### Formation energy, volume per atom and density of crystals that contain titanium

This brief covers 13 crystals that contain titanium. Their formation energy, volume per atom and density were calculated with PET-OMat-S, run in UPET 0.3.1. The mean atomic mass column follows directly from each formula and was not calculated.

| crystal | formation energy (eV/atom) | mean atomic mass (u) | volume per atom (Å³) | density (g/cm³) |
|---|---|---|---|---|
| Ti2TaNiPd2Ge3 (Amm2) | -0.56 | 85 | 15.31 | 9.231 |
| Zr3HfTi2N4 (Cm) | -1.39 | 60 | 13.53 | 7.411 |
| Ti6VSiC4 (P-6m2) | -0.70 | 35 | 12.23 | 4.687 |
| Ti3VSi8 (Cm) | -0.49 | 35 | 14.05 | 4.128 |
| HfTiV2Si8 (Cm) | -0.41 | 46 | 14.27 | 5.362 |
| TiTa4Mo5 (P4/mmm) | -0.15 | 125 | 16.66 | 12.474 |
| Ti3MoSi4 (Pm) | -0.65 | 44 | 14.65 | 4.984 |
| TiNbS4 (Cmmm) | -1.01 | 45 | 20.27 | 3.673 |
| TiW (CsCl type) | 0.09 | 116 | 16.05 | 11.985 |
| TiNbN2 (I4_1/amd) | -1.35 | 42 | 10.36 | 6.765 |
| Ti2Ta2Cu5Ag (P4mm) | 0.03 | 88 | 14.83 | 9.888 |
| ZrTi2VSi4 (Cmmm) | -0.47 | 44 | 15.20 | 4.783 |
| Ti4Ni2WMoSi8 (Cm) | -0.43 | 51 | 14.31 | 5.898 |

The density and the mean atomic mass broadly move together: crystals with a higher density generally have a higher mean atomic mass. TiNbN2 and TiNbS4 run against this: TiNbN2 has the higher density (6.765 g/cm³ against 3.673 g/cm³), yet its mean atomic mass is lower, 42 u against 45 u. Volume per atom explains it: 20.27 Å³ for TiNbS4 against 10.36 Å³ for TiNbN2. As density is mean atomic mass divided by that volume, this outweighs the heavier atoms of TiNbS4. The highest density belongs to TiTa4Mo5 and the lowest density to TiNbS4. The 3 crystals that contain tantalum have a mean density of 10.531 g/cm³, against 5.968 g/cm³ for the others.